# Results for crystals of three elements: band gap and effective electron mass

The table lists the band gap and effective electron mass of 11 crystals of three elements, calculated with LDA in VASP. The structures used here come from an earlier relaxation with rVV10.

```
crystal	structure	band gap (eV)	electron mass (mₑ)
WMo3Te8	P-6m2	0.70	0.534
Sc2TeSe2	R-3m	0.89	0.741
ZnGeO2	P4/nmm	1.11	0.499
MgGeO2	P4/nmm	1.36	0.481
AlBN2	Amm2	2.59	0.459
SnPbO2	Cmc2_1	1.37	0.272
Ge2BrN	Pmn2_1	0.89	0.471
SrSnO2	Cmc2_1	0.89	0.331
Sn3Se2S4	P-3m1	0.61	0.322
GePbO2	P4/nmm	1.18	0.361
In2SiS3	P-1	1.39	0.414
```

The effective electron mass ranges from 0.272 mₑ for SnPbO2 to 0.741 mₑ for Sc2TeSe2. In this table, the band gap and the effective electron mass show no clear relation to each other. Averaged over the 3 crystals that contain tin, the effective electron mass comes to 0.308 mₑ, compared with 0.495 mₑ for the rest. Compare MgGeO2 and SnPbO2. With a band gap of 1.36 eV and 1.37 eV, they are almost alike in this respect, yet the effective electron mass is 0.481 mₑ for MgGeO2 and 0.272 mₑ for SnPbO2.